Point defects in crystals that contain cobalt compared by change in volume per atom and density of states near the Fermi level

Below are 14 point defects in crystals that contain cobalt with their change in volume per atom and density of states near the Fermi level. The values come from PBEsol calculations in VASP.

| crystal | crystal structure | defect | change in volume (%) | DOS within 0.4 eV of the Fermi level (states/eV per atom) |
|---|---|---|---|---|
| Co3S4 | Fd-3m | 16.7% Al | 6.62 | 0.6 |
| TaCo2Mo | Cmmm | 25% Pd | 4.51 | 0.9 |
| CoCu2 | fluorite | 25% Ru | 3.16 | 1.2 |
| Al6Co | I4/mmm | Au-doped, cell of 35 atoms | 1.88 | 0.4 |
| Al2CoRu | R-3m | Zn-doped, cell of 32 atoms | 1.20 | 0.5 |
| CoP | Pnma | Cu-doped, cell of 32 atoms | 1.16 | 0.5 |
| CoNi3Si8 | Cmmm | Ge-doped, cell of 24 atoms | 1.15 | 0.2 |
| Fe9Co7 | Pm-3m | 5.56% Ru | 0.98 | 0.8 |
| MnCo | CsCl type | Cu-doped, cell of 32 atoms | 0.53 | 0.9 |
| VCo2WSi2 | Pmc2_1 | 25% Ni | 0.43 | 0.7 |
| CoSi2 | fluorite | Fe-doped, cell of 24 atoms | 0.22 | 0.4 |
| MnCo4Ni3 | P-4m2 | 6.25% Fe | 0.16 | 1.1 |
| Fe3CoB4 | Amm2 | Ni-doped, cell of 24 atoms | -0.07 | 0.7 |
| CoNi3Si2Ge2 | Pm | 25% Ga | -0.17 | 0.3 |

No clear link between the density of states near the Fermi level and the change in volume per atom can be seen here. The extremes of change in volume per atom are Co3S4 with 16.7% Al with 6.62 % and CoNi3Si2Ge2 with 25% Ga with -0.17 %.